Crystals of four elements compared by bulk modulus and Young's modulus

I ran PBE calculations in VASP for 11 crystals of four elements, and the table collects the resulting bulk modulus and Young's modulus. I include the mean atomic mass for reference. It depends only on the formula.

| crystal | structure | bulk modulus (GPa) | Young's modulus (GPa) | mean atomic mass (u) |
|---|---|---|---|---|
| Al2InBi2As | Cm | 41.8 | 57.07 | 110 |
| Li2AlBS4 | I-4 | 56.0 | 73.21 | 22 |
| KLiTa2O6 | Pmm2 | 149.7 | 214.69 | 50 |
| SiGeSn2O8 | Pm | 199.2 | 268.51 | 39 |
| Al3In2As3P2 | R3m | 63.8 | 89.75 | 60 |
| Ba2NbAlO6 | P4/mmm | 151.0 | 245.99 | 49 |
| KLiTa2O6 | Cmmm | 144.3 | 254.02 | 50 |
| HgWTeO6 | P-42_1m | 41.3 | 49.70 | 68 |
| SiGe2SnO8 | P2/m | 209.4 | 303.10 | 35 |
| Zn2Hg2SeS3 | Pm | 53.8 | 51.33 | 88 |
| InBAsP | Pmm2 | 81.8 | 107.47 | 58 |

The bulk modulus and the Young's modulus largely move in step: the higher the one, the higher the other, as a rule. The rule does not hold for KLiTa2O6 (Pmm2) compared with KLiTa2O6 (Cmmm). Its bulk modulus is higher (149.7 GPa versus 144.3 GPa), but its Young's modulus is lower (214.69 GPa versus 254.02 GPa). The highest Young's modulus in the table belongs to SiGe2SnO8, at 303.10 GPa, and the lowest to HgWTeO6, at 49.70 GPa.